Density of states near the Fermi level, distance to the site's neighbours and change in volume per atom for point defects in crystals that contain germanium

The table below lists the density of states near the Fermi level, distance to the site's neighbours and change in volume per atom of 10 point defects in crystals that contain germanium, calculated at the PBEsol level with the unnamed plane-wave code.

\begin{tabular}{lrrrrr}
\hline
crystal & crystal structure & defect & DOS within 0.4 eV of the Fermi level (states/eV per atom) & mean distance to neighbours (Å) & change in volume (\%) \\
\hline
Si3Ge2C & Cm & 16.7\% B & 0.13 & 2.070 & 0.74 \\
CoNi3Si2Ge2 & Pm & 12.5\% Ga & 0.31 & 2.398 & -0.08 \\
GeSn & R3m & P-doped, cell of 30 atoms & 0.22 & 2.495 & -0.04 \\
Si3Ge5Pb2 & I-4m2 & 10\% P & 0.20 & 2.517 & -0.69 \\
SiGe3Sn2 & P3m1 & 5.56\% In & 0.11 & 2.584 & -0.12 \\
Mn4Si3Ge & R3 & 8.33\% As & 0.79 & 2.618 & 0.63 \\
Si2GeSn & P3m1 & S-doped, cell of 36 atoms & 0.17 & 2.619 & -1.58 \\
BaMgAgGe2 & I-4m2 & Si-doped, cell of 25 atoms & 0.28 & 2.637 & -0.53 \\
Ge3Sn5 & P-43m & As-doped, cell of 32 atoms & 0.14 & 2.724 & 0.73 \\
Hf5Ge3 & P6\_3/mcm & Sb-doped, cell of 32 atoms & 0.52 & 2.959 & 1.21 \\
\hline
\end{tabular}

The density of states near the Fermi level ranges from 0.11 states/eV per atom for SiGe3Sn2 with 5.56% In to 0.79 states/eV per atom for Mn4Si3Ge with 8.33% As. The distance to the site's neighbours shows no clear dependence on the density of states near the Fermi level in these results. Splitting the table, the 4 crystals that contain tin give a mean density of states near the Fermi level of 0.16 states/eV per atom and the others 0.37 states/eV per atom.